For 11 crystals of space group I-4, we calculated the mean nearest-neighbour distance and effective electron mass with r2SCAN+D3(BJ)-ATM, using the unnamed plane-wave code. The results are collected in the table below. Not every crystal here is known to be makeable. Calculations of this kind cannot show that, and some of these crystals exist only on paper.

```
crystal     mean nearest-neighbour distance (Å)  electron mass (mₑ)
In5As4P                                    2.59               0.023
CaCdSn2P4                                  2.55               0.142
MgCdSn2P4                                  2.52               0.126
MgAg2GeSe4                                 2.46               0.138
MgZnSiGeP4                                 2.31               0.488
Zn2SiGeP4                                  2.29               0.510
BaCaHfSnO6                                 2.17               0.415
Ag2AsPN4                                   1.84               0.308
LuYV2O8                                    1.82               2.669
YV2GaO8                                    1.80               3.531
YV2AlO8                                    1.79               4.265
```

In most cases, the crystal with the larger effective electron mass has the smaller mean nearest-neighbour distance. An example that does not fit is MgZnSiGeP4, whose effective electron mass (0.488 mₑ) is larger than that of Ag2AsPN4 (0.308 mₑ), although its mean nearest-neighbour distance (2.31 Å) is larger than that of Ag2AsPN4 (1.84 Å). Of all entries, In5As4P has the largest mean nearest-neighbour distance (2.59 Å), while YV2AlO8 has the smallest (1.79 Å).